The table below collects the calculated outward shift of the neighbours and maximum shift of a host atom of 12 aluminium vacancies in crystals that contain antimony, obtained with MACE-MPA-0 in MACE 0.3.16.

| crystal | crystal structure | defect | mean outward shift of neighbours (Å) | max. shift of a host atom (Å) |
|---|---|---|---|---|
| Al6Sb3As2P | Pm | Al vacancy (site 5 of 6), cell of 47 atoms | -0.34 | 0.5 |
| Al8SbAs7 | C2 | Al vacancy (site 2 of 4), cell of 31 atoms | -0.32 | 0.8 |
| Al3GaSbAs2P | Pm | Al vacancy (next to 3 As and 1 Sb), cell of 31 atoms | -0.32 | 0.9 |
| Al3In3SbAs5 | Cm | Al vacancy (site 2 of 3), cell of 35 atoms | -0.26 | 0.4 |
| GaAlSb2 | P3m1 | Al vacancy (site 3 of 3), cell of 35 atoms | -0.25 | 0.3 |
| InAlSb2 | P-4m2 | Al vacancy, cell of 31 atoms | -0.23 | 0.2 |
| AlIn2Sb3 | P3m1 | Al vacancy, cell of 23 atoms | -0.23 | 0.4 |
| AlGaSbAs | P3m1 | Al vacancy, −2% biaxial strain in the (0001) plane, cell of 35 atoms | -0.23 | 0.3 |
| Al5SbAs4 | I-4m2 | Al vacancy (site 2 of 3), cell of 29 atoms | -0.21 | 0.2 |
| AlIn2SbAs2 | I-4m2 | Al vacancy, −3% biaxial strain in the (001) plane, cell of 29 atoms | -0.16 | 0.2 |
| Al2In4Sb3As3 | Cm | Al vacancy (next to 3 As and 1 Sb), cell of 23 atoms | -0.15 | 0.3 |
| V6AlSb | Pm-3 | Al vacancy, cell of 31 atoms | -0.07 | 0.1 |

Of the crystals listed, the Al vacancy in V6AlSb has the largest outward shift of the neighbours, -0.07 Å, and the Al vacancy in Al6Sb3As2P the smallest, -0.34 Å. As a rule, the outward shift of the neighbours tends to be smaller where the maximum shift of a host atom is larger. One exception is the Al vacancy in Al2In4Sb3As3: its maximum shift of a host atom is larger than that of the Al vacancy in InAlSb2 (0.3 Å against 0.2 Å), yet its outward shift of the neighbours, -0.15 Å, is larger than that of the Al vacancy in InAlSb2, -0.23 Å.